### The formation energy, density of states near the Fermi level and bulk modulus of crystals that contain palladium

For 14 crystals that contain palladium, we collect here the formation energy, density of states near the Fermi level and bulk modulus as calculated with PBEsol using the unnamed plane-wave code. Unlike the other columns, the mean atomic mass comes from the formula alone rather than from the calculations.

| crystal | structure | mean atomic mass (u) | formation energy (eV/atom) | DOS within 0.2 eV of the Fermi level (states/eV per atom) | bulk modulus (GPa) |
|---|---|---|---|---|---|
| PdPtSi | half-Heusler | 110 | −0.724 | 0.5 | 207.3 |
| PdPt3Si4 | Pm | 100 | −0.714 | 0.2 | 190.0 |
| LaPd2Ge3 | P6/mmm | 95 | −0.636 | 0.4 | 110.9 |
| PdRuSi2 | P4/mmm | 66 | −0.480 | 0.4 | 217.8 |
| Pd2Ru3Si3Ge2 | Cmmm | 75 | −0.393 | 0.3 | 218.7 |
| NiPd2RuGe2 | P-4m2 | 86 | −0.333 | 0.8 | 186.9 |
| Mg3Pd3As4 | P-43m | 69 | −0.297 | 0.5 | 79.8 |
| Ta3Pd | Pm-3n | 162 | −0.177 | 1.1 | 223.6 |
| InCuPd2 | P-6m2 | 98 | −0.133 | 0.4 | 138.2 |
| InCu4Pd | F-43m | 79 | −0.099 | 0.3 | 151.7 |
| MnFeNi5Pd | Immm | 64 | −0.061 | 0.8 | 210.8 |
| NiPd3 | Cu3Au type | 94 | 0.037 | 1.8 | 205.2 |
| Ni3Pd | P6_3/mmc | 71 | 0.056 | 1.9 | 217.3 |
| PdRu | P4/mmm | 104 | 0.262 | 1.5 | 272.1 |

Looking down the table, the crystals with a higher formation energy mostly show a higher density of states near the Fermi level as well. InCu4Pd does not fit this tendency: its formation energy is higher than that of PdPtSi (−0.099 eV/atom against −0.724 eV/atom), yet its density of states near the Fermi level is lower (0.3 states/eV per atom against 0.5 states/eV per atom). On average, the formation energy comes to −0.578 eV/atom for the 4 crystals that contain silicon and to −0.138 eV/atom for the others.